## Change in volume per atom and distance to the site's neighbours of point defects in crystals that contain boron

For 15 point defects in crystals that contain boron I computed change in volume per atom and distance to the site's neighbours at the r2SCAN level in VASP. The table gives the values.

| crystal | crystal structure | defect | change in volume (%) | mean distance to neighbours (Å) |
|---|---|---|---|---|
| ScB2 | P6/mmm | Mg-doped, cell of 24 atoms | -0.61 | 2.542 |
| RbMgBO3 | P6_3/mmc | Zn-doped, cell of 36 atoms | 4.89 | 1.843 |
| Al2B3N5 | R3m | Si-doped, cell of 40 atoms | -1.23 | 1.716 |
| B4AsN3 | P3m1 | 8.33% C | 1.06 | 1.617 |
| YB4 | P4/mbm | Lu-doped, cell of 40 atoms | -0.45 | 2.807 |
| GaB2N3 | Imm2 | C-doped, cell of 30 atoms | 0.83 | 1.626 |
| ThB6 | Pm-3m | La-doped, cell of 28 atoms | 0.69 | 3.029 |
| B4SbAs3 | Cm | 8.33% Si | -0.53 | 2.040 |
| Ga5InBAs7 | R3m | 20% Be | -3.74 | 2.327 |
| RhBO3 | R-3c | Pt-doped, cell of 40 atoms | 1.27 | 2.080 |
| YB2 | P6/mmm | C-doped, cell of 24 atoms | -1.66 | 1.869 |
| BP | zinc blende | As-doped, cell of 32 atoms | 1.04 | 2.044 |
| InBBiAs | R3m | 14.3% Se | -0.84 | 2.392 |
| Mg3BN3 | P6_3/mmc | Pb-doped, cell of 42 atoms | 2.87 | 2.511 |
| InB2As2P | P3m1 | Si-doped, cell of 24 atoms | 4.15 | 2.381 |

The distance to the site's neighbours and the change in volume per atom do not appear to be related in any clear way here. A pair with similar distance to the site's neighbours but distinct change in volume per atom is InBBiAs with 14.3% Se (2.392 Å, -0.84 %) and Si-doped InB2As2P (2.381 Å, 4.15 %). The largest change in volume per atom in the table belongs to Zn-doped RbMgBO3 (4.89 %), the smallest to Ga5InBAs7 with 20% Be (-3.74 %).